For 21 crystals that contain barium, the band gaps were calculated with PBEsol using the unnamed plane-wave code and are given below. The mean atomic mass follows from the composition and is therefore not a calculated result.

| crystal | mean atomic mass (u) | band gap (eV) |
|---|---|---|
| BaMgF4 (Cmc2_1) | 39.6 | 6.99 |
| BaClF (P4/nmm) | 63.9 | 5.22 |
| BaSO4 (F-43m) | 38.9 | 4.53 |
| BaFI (P4/nmm) | 94.4 | 3.85 |
| BaS (Imm2) | 84.7 | 2.65 |
| Ba2TiO4 (P4/mmm) | 55.2 | 1.97 |
| BaS (WC type) | 84.7 | 1.84 |
| BaTe (Cm) | 132.5 | 1.59 |
| BaTe (I4mm) | 132.5 | 1.49 |
| BaS2 (C2/c) | 67.2 | 1.41 |
| BaC2 (R-3m) | 53.8 | 1.18 |
| BaMgSbF (P4/nmm) | 75.6 | 1.16 |
| BaCu2S2 (Pnma) | 65.7 | 0.96 |
| BaMg2Sb2 (P-3m1) | 85.9 | 0.82 |
| Ba3ZnN2O (P4/mmm) | 74.5 | 0.33 |
| BaMnO3 (cubic perovskite) | 48.1 | 0.00 |
| Ba2Os (I4/mmm) | 155.0 | 0.00 |
| BaZnSbF (P4/nmm) | 85.9 | 0.00 |
| Ba3PtC (Pm-3m) | 123.8 | 0.00 |
| BaSi3 (P4mm) | 55.4 | 0.00 |
| BaAl4 (I4/mmm) | 49.1 | 0.00 |

Within this set, the mean atomic mass gives no clear indication of the band gap. The 5 crystals that contain fluorine have a mean band gap of 3.44 eV, against 1.17 eV for the remaining ones.

The band gaps given by PBEsol tend to be smaller than measured ones.